This data set contains 13 point defects in crystals that contain sulfur. For each, Quantum ESPRESSO 7.5 with PBE+D3(BJ) provides the calculated outward shift of the neighbours and gap between filled and empty levels.

| crystal | crystal structure | defect | mean outward shift of neighbours (Å) | gap between filled and empty levels (eV) |
|---|---|---|---|---|
| AlPS4 | P222 | P vacancy (site 1 of 2), cell of 23 atoms | -0.315 | 0.00 |
| Bi4Te3S3 | R3m | Bi-on-Te antisite (site 1 of 3), cell of 30 atoms | -0.060 | 0.00 |
| CuBiSCl2 | Cmcm | Bi-on-S antisite, cell of 30 atoms | 0.351 | 0.00 |
| Ga3InSe3S | P3m1 | Ga vacancy (site 3 of 3), cell of 31 atoms | -0.449 | 0.00 |
| Al4TeSe2S | P3m1 | Se vacancy (site 1 of 2), cell of 31 atoms | -0.225 | 0.14 |
| SnSeS | P3m1 | S vacancy (site 4 of 4), cell of 35 atoms | 0.074 | 0.31 |
| In4Se3S | P3m1 | Se vacancy (site 2 of 3), cell of 31 atoms | -0.271 | 0.41 |
| GaIn3Se3S | P3m1 | In-on-Ga antisite, cell of 32 atoms | 0.131 | 0.43 |
| Ga2In2Se3S | R3m | Ga-on-In antisite (site 1 of 2), cell of 32 atoms | -0.142 | 0.43 |
| In2SeS | R3m | Se-on-S antisite, cell of 28 atoms | 0.040 | 0.46 |
| SnS2 | CdI2 type | S vacancy, −1.2% biaxial strain in the (0001) plane, cell of 26 atoms | 0.022 | 0.50 |
| GaInS2 | R3m | S vacancy (next to 3 In), cell of 27 atoms | -0.271 | 1.13 |
| BiSCl | Pnma | S vacancy, cell of 23 atoms | -0.211 | 1.55 |

In these data, the outward shift of the neighbours does not follow the gap between filled and empty levels in any clear way. The outward shift of the neighbours ranges from -0.449 Å for the Ga vacancy in Ga3InSe3S to 0.351 Å for the Bi-on-S antisite in CuBiSCl2.